### Point defects in crystals that contain barium and their distance to the site's neighbours and change in volume per atom

Below, 12 point defects in crystals that contain barium are listed together with their distance to the site's neighbours and change in volume per atom. All values were computed in SevenNet 0.13.0 with SevenNet-l3i5.

\begin{tabular}{lrrrr}
\hline
crystal & crystal structure & defect & mean distance to neighbours (Å) & change in volume (\%) \\
\hline
Ba2SrTi3O9 & P4mm & Ga-doped, cell of 30 atoms & 2.02 & -0.8 \\
Ba3N & P6\_3/mcm & 16.7\% Ca & 2.33 & -5.8 \\
BaCu2As2 & I4/mmm & Sn-doped, cell of 25 atoms & 2.74 & 1.9 \\
Ba2MnMoO6 & Fm-3m & 25\% Rb & 2.96 & -1.9 \\
BaSrHf2O6 & Imm2 & 16.7\% F & 2.29 & 3.1 \\
BaSrZr2O6 & I-42m & 16.7\% N & 2.18 & 1.9 \\
Ba2LaRuO6 & P-1 & Cl-doped, cell of 40 atoms & 2.36 & 2.0 \\
BaHfN2 & P4/nmm & Ta-doped, cell of 32 atoms & 2.07 & -0.9 \\
Ba2SrSn3O9 & P-3m1 & N-doped, cell of 30 atoms & 2.12 & 0.9 \\
BaZrS3 & Pnma & 8.33\% Cl & 2.72 & 0.4 \\
Ba2NbGaO6 & P4/mmm & N-doped, cell of 40 atoms & 1.98 & 0.2 \\
Ba2TaFeO6 & P4/mmm & 4.17\% N & 1.92 & -0.1 \\
\hline
\end{tabular}

No clear relation between distance to the site's neighbours and change in volume per atom is apparent in this table. Ba3N with 16.7% Ca and Cl-doped Ba2LaRuO6 have nearly the same distance to the site's neighbours (2.33 Å and 2.36 Å) but clearly different changes in volume per atom (-5.8 % and 2.0 %).